Calculations with SevenNet-0+D3(BJ) in SevenNet yield the volume per atom and maximum zone-centre phonon frequency without LO shift of 12 crystals of space group P4mm that contain oxygen, which the table collects.

```
crystal,volume per atom (Å³),"max. phonon at Γ, no LO shift (cm⁻¹)"
LiNbSb2O6,14.6,728.04
SrZrI2O2,22.6,470.07
MgPbO2,17.0,542.18
BaCaTi2O6,12.3,805.80
MgZnSn2O4,14.0,527.83
LaBiI2O2,25.2,421.65
KNbSb2O6,16.3,835.89
BaZrI2O2,24.0,464.15
BaTiO3,13.1,548.27
CaZrI2O2,21.7,479.54
BaTaNO2,14.1,623.17
ZrPbI2O2,22.9,432.60
```

On the whole, a higher maximum zone-centre phonon frequency without LO shift goes with a smaller volume per atom. KNbSb2O6 and BaTiO3 depart from this pattern. The maximum zone-centre phonon frequency without LO shift is higher for KNbSb2O6 (835.89 cm⁻¹) than for BaTiO3 (548.27 cm⁻¹), yet the volume per atom of KNbSb2O6, at 16.3 Å³, is larger than the 13.1 Å³ found for BaTiO3. Not all of the crystals considered here are known to be obtainable, since calculations of this kind cannot decide the question, and some exist only on paper.